Table lists 15 point defects in crystals that contain barium with change in volume per atom and distance to the site's neighbours, calculated with PBEsol in VASP.

```
crystal,crystal structure,defect,change in volume (%),mean distance to neighbours (Å)
BaGeB2O6,R-3,25% Al,4.233,1.7806
Ba5Al5Pb,P-6m2,"Zn-doped, cell of 33 atoms",-0.231,2.6386
BaSn5,P6/mmm,25% Sr,-0.900,3.6227
BaSi2,P6/mmm,"As-doped, cell of 36 atoms",1.794,2.5380
BaCoO3,P6_3/mmc,16.7% Sr,-1.464,2.8282
BaCuP,P6_3/mmc,"S-doped, cell of 24 atoms",-0.359,2.5084
BaMg2,P6_3/mmc,"Ca-doped, cell of 36 atoms",-1.206,3.7954
BaSrTiNbO6,F-43m,"K-doped, cell of 40 atoms",-0.224,2.8752
Ba5SrO6,C2/m,"K-doped, cell of 24 atoms",-1.069,2.8450
BaCuO2,Cmcm,6.25% N,0.528,1.8346
BaTiO3,R3m,"Zr-doped, +1% biaxial strain in the (0001) plane, cell of 35 atoms",0.736,2.0537
BaAg5,P6/mmm,"10% Zn, −0.8% biaxial strain in the (0001) plane",-1.262,2.7707
BaRh2As2,I4/mmm,25% Ru,0.338,2.4019
BaTaO3,cubic perovskite,12.5% Nb,0.052,2.0603
Ba2CaWO6,I4/m,"K-doped, cell of 30 atoms",0.332,3.0074
```

In most rows a larger change in volume per atom goes with a smaller distance to the site's neighbours. Exception: BaSn5 with 25% Sr has the larger change in volume per atom (-0.900 % vs -1.464 % for BaCoO3 with 16.7% Sr), but its distance to the site's neighbours is larger (3.6227 Å vs 2.8282 Å).